## Calculated minimum direct gap and ionisation energy of films that contain silicon

The table lists minimum direct gap and ionisation energy for 9 films that contain silicon, calculated with HSEsol in VASP. Before these calculations, each structure was relaxed with PBEsol.

```
crystal,crystal structure,film,minimum direct gap (eV),ionisation energy (eV)
Si2Sn(100),I4_1/amd,"8.2 Å, H-capped",1.3,4.8
TiSiC2(11-20),P3m1,9.7 Å,1.7,4.7
MgSiAs2(110),I-42d,8.4 Å,1.5,5.7
Si2Ge3Sn(010),Imm2,"18.2 Å, H-capped",1.0,4.6
SiO2(100),rutile,6.3 Å,6.6,10.1
LaNbSi2O8(100),I-4m2,10.3 Å,3.9,8.1
TiSiO4(100),Cmmm,12.5 Å,2.7,8.8
SiGeO4(100),P-42_1m,6.5 Å,4.9,9.8
TiSiN2O(010),Cc,11.6 Å,3.1,6.1
```

Of all entries, SiO2(100) has the largest minimum direct gap (6.6 eV) and Si2Ge3Sn(010) the smallest (1.0 eV). By and large, the crystals with the higher ionisation energy are also those with the larger minimum direct gap. Compare Si2Sn(100) with TiSiC2(11-20). With 4.8 eV, Si2Sn(100) has the higher ionisation energy (against 4.7 eV), yet its minimum direct gap of 1.3 eV is smaller than the 1.7 eV of TiSiC2(11-20). For the 5 crystals that contain oxygen, the mean minimum direct gap comes to 4.2 eV. The remaining crystals give 1.4 eV.